Computed distance to the site's neighbours, change in volume per atom and substitution energy of lead-doped crystals

Let's look at 14 lead-doped crystals. We use MACE with MACE-MPA-0 to calculate their distance to the site's neighbours, change in volume per atom and substitution energy, and the table sums them up.

| crystal | crystal structure | defect | mean distance to neighbours (Å) | change in volume (%) | substitution energy (eV) |
|---|---|---|---|---|---|
| SiO2 | P3_221 | Pb-doped, cell of 27 atoms | 2.0415 | 5.2 | 7.6 |
| Ta2VC3 | Immm | Pb-doped, cell of 30 atoms | 2.3211 | 2.4 | 7.0 |
| Al3GaO6 | R-3 | Pb-doped, cell of 40 atoms | 2.1945 | 3.8 | 4.5 |
| Ba3Na2SrLi2H12 | P-4m2 | Pb-doped, cell of 40 atoms | 2.2562 | 8.1 | 4.1 |
| AlMoB | Cmcm | Pb-doped, cell of 30 atoms | 2.6294 | 2.8 | 3.1 |
| Al3Pt2 | P-3m1 | Pb-doped, cell of 45 atoms | 2.9486 | 1.6 | 2.6 |
| PtIrMo6 | Pm-3 | Pb-doped, cell of 32 atoms | 2.8728 | 1.3 | 2.5 |
| GaP | zinc blende | Pb-doped, cell of 32 atoms | 2.6618 | 2.4 | 2.0 |
| InCuO2 | R-3m | Pb-doped, cell of 28 atoms | 2.4696 | 3.5 | 1.7 |
| GaInP2 | P3m1 | Pb-doped, cell of 32 atoms | 2.6596 | 0.8 | 1.3 |
| Si4Ge3C | P-43m | Pb-doped, cell of 32 atoms | 2.6553 | 2.2 | 1.0 |
| Al3InC3 | P-6m2 | Pb-doped, cell of 28 atoms | 2.1417 | 0.6 | 0.7 |
| AlAg | P3m1 | Pb-doped, cell of 32 atoms | 3.0126 | 1.8 | 0.3 |
| LiHg | CsCl type | Pb-doped, cell of 32 atoms | 2.9488 | 1.4 | 0.2 |

When the change in volume per atom goes up, the substitution energy mostly goes up with it. Pb-doped Si4Ge3C breaks this: its change in volume per atom is 2.2 % against 1.3 % for Pb-doped PtIrMo6, so it has the larger change in volume per atom, yet its substitution energy of 1.0 eV is lower than the 2.5 eV of Pb-doped PtIrMo6. Of all these crystals, Pb-doped Al3InC3 shows the smallest change in volume per atom at 0.6 %, while Pb-doped Ba3Na2SrLi2H12 reaches 8.1 %, the largest change in volume per atom here.

All defects here carry no charge. Their energies refer to atoms exchanged with the pure elements.